Below, 11 crystals of space group R3m are listed together with their elastic constant C11, minimum direct gap, elastic constant C13 and Debye temperature, which were obtained from LDA calculations in VASP 6.6.1.

| crystal | C11 (GPa) | minimum direct gap (eV) | C13 (GPa) | elastic Debye temperature (K) |
|---|---|---|---|---|
| Mg2SeS | 85 | 2.634 | 38.6 | 288.33 |
| KNbO3 | 279 | 2.515 | 111.8 | 517.37 |
| Al2AsP | 149 | 2.119 | 43.8 | 448.64 |
| AlBP2 | 204 | 1.555 | 55.0 | 696.09 |
| Zn2SeS | 131 | 1.453 | 47.3 | 318.69 |
| MgZnTe2 | 72 | 1.317 | 29.9 | 203.13 |
| Hf2AgIrSn2 | 235 | 1.242 | 92.0 | 278.75 |
| ZnSiN2 | 358 | 0.894 | 105.4 | 684.44 |
| Sn4SeS7 | 83 | 0.722 | 21.1 | 282.54 |
| Cd2SeS | 91 | 0.542 | 45.6 | 202.04 |
| AlCuSeS | 145 | 0.254 | 38.9 | 332.67 |

Crystals with a higher Debye temperature tend to have a higher elastic constant C11 as well. An exception is found in Zn2SeS and Hf2AgIrSn2: the Debye temperature of Zn2SeS is higher (318.69 K against 278.75 K), yet its elastic constant C11 is lower (131 GPa against 235 GPa). The Debye temperature is nearly the same for Hf2AgIrSn2 (278.75 K) and Sn4SeS7 (282.54 K), but the elastic constant C11 differs clearly: 235 GPa against 83 GPa. For AlBP2 a Debye temperature of 696.09 K was obtained, the highest in the set, and for Cd2SeS one of 202.04 K, the lowest.